Table: work function and density of states near the Fermi level of films with (111) faces

Below are 11 films with (111) faces with their work function and density of states near the Fermi level. All values were calculated with r2SCAN in GPAW. Bear in mind that the structures were relaxed with a different method, PBE, before these runs.

<table>
<tr><th>crystal</th><th>crystal structure</th><th>film</th><th>work function (eV)</th><th>DOS within 0.2 eV of the Fermi level (states/eV per atom)</th></tr>
<tr><td>Pd(111)</td><td>fcc</td><td>4.6 Å</td><td>5.2</td><td>2.195</td></tr>
<tr><td>Zr3Al(111)</td><td>–</td><td>8 Å, Al at the surface</td><td>4.1</td><td>1.687</td></tr>
<tr><td>Zr9AlTl2(111)</td><td>–</td><td>8 Å, Tl at the surface</td><td>4.1</td><td>1.581</td></tr>
<tr><td>HfRh3(111)</td><td>Cu3Au type</td><td>6.8 Å</td><td>4.6</td><td>1.043</td></tr>
<tr><td>W(111)</td><td>bcc</td><td>7.4 Å</td><td>4.3</td><td>0.937</td></tr>
<tr><td>CoSi2(111)</td><td>fluorite</td><td>18.6 Å</td><td>5.2</td><td>0.467</td></tr>
<tr><td>GaAuGe(111)</td><td>–</td><td>7 Å, Ge at the surface</td><td>4.6</td><td>0.454</td></tr>
<tr><td>AlGaAu(111)</td><td>–</td><td>7 Å, Al at the surface</td><td>4.3</td><td>0.401</td></tr>
<tr><td>Ga2Au(111)</td><td>–</td><td>7 Å, Ga at the surface</td><td>4.2</td><td>0.396</td></tr>
<tr><td>Au(111)</td><td>fcc</td><td>12.0 Å</td><td>5.2</td><td>0.292</td></tr>
<tr><td>Ag(111)</td><td>–</td><td>10 Å, Ag at the surface</td><td>4.4</td><td>0.286</td></tr>
</table>

The density of states near the Fermi level is highest for Pd(111), at 2.195 states/eV per atom, and lowest for Ag(111), at 0.286 states/eV per atom. Comparing work function with density of states near the Fermi level across these crystals, I find no recognisable pattern. Split the table into the 4 crystals that contain gold and the rest, and the mean density of states near the Fermi level is 0.386 states/eV per atom in the first group and 1.171 states/eV per atom in the second.